**Young's modulus and lattice parameter a of crystals of space group R-3 that contain oxygen, computed values**

The table below lists the Young's modulus and lattice parameter a of 7 crystals of space group R-3 that contain oxygen, all calculated with rigid-ion Morse in LAMMPS.

```
crystal      Young's modulus (GPa)   a (Å)
Zr3SnO8                     362.43  7.2863
ZrSn3O8                     338.61  7.2934
Sc4Zr3O12                   286.68  5.3364
Sc4ZrTi2O12                 282.76  5.2107
MgGeO3                      235.87  4.9589
MgSiO3                      202.87  4.8191
MgSnO3                      179.22  5.2816
```

Among the entries, Zr3SnO8 has the highest Young's modulus at 362.43 GPa, while MgSnO3 has the lowest, at 179.22 GPa. In general, a higher Young's modulus goes along with a larger lattice parameter a in this set. The tendency does not hold for every pair. MgGeO3 has the higher Young's modulus (235.87 GPa against 179.22 GPa for MgSnO3), yet its lattice parameter a of 4.9589 Å is smaller than that of MgSnO3, at 5.2816 Å. The Young's modulus varies without a consistent direction in the series MgSiO3 202.87 GPa, MgGeO3 235.87 GPa, MgSnO3 179.22 GPa. The 4 crystals that contain zirconium have a mean Young's modulus of 317.62 GPa, while the remaining ones average 205.99 GPa.